Below are 6 crystals of space group P4/mbm that contain copper. For each, lattice parameter c and volume per atom were computed with PBE in VASP.

```json
[
  {"crystal": "LuZn2Ni4Cu5", "c (Å)": 4.95, "volume per atom (Å³)": 13.2},
  {"crystal": "SrMn4Zn2Cu5", "c (Å)": 5.23, "volume per atom (Å³)": 15.6},
  {"crystal": "DyMn4Cu5Pb2", "c (Å)": 5.23, "volume per atom (Å³)": 16.4},
  {"crystal": "La2Cu2Ag", "c (Å)": 3.97, "volume per atom (Å³)": 23.7},
  {"crystal": "La2InCu2", "c (Å)": 3.93, "volume per atom (Å³)": 24.6},
  {"crystal": "La2MgCu2", "c (Å)": 3.96, "volume per atom (Å³)": 24.9}
]
```

Split the table. The 3 crystals that contain lanthanum average 3.95 Å in lattice parameter c, the remaining ones 5.14 Å. Sort the rows by lattice parameter c, and the volume per atom mostly falls. One exception is DyMn4Cu5Pb2. Its lattice parameter c is larger than that of LuZn2Ni4Cu5, 5.23 Å against 4.95 Å. Yet its volume per atom is larger, 16.4 Å³ against 13.2 Å³.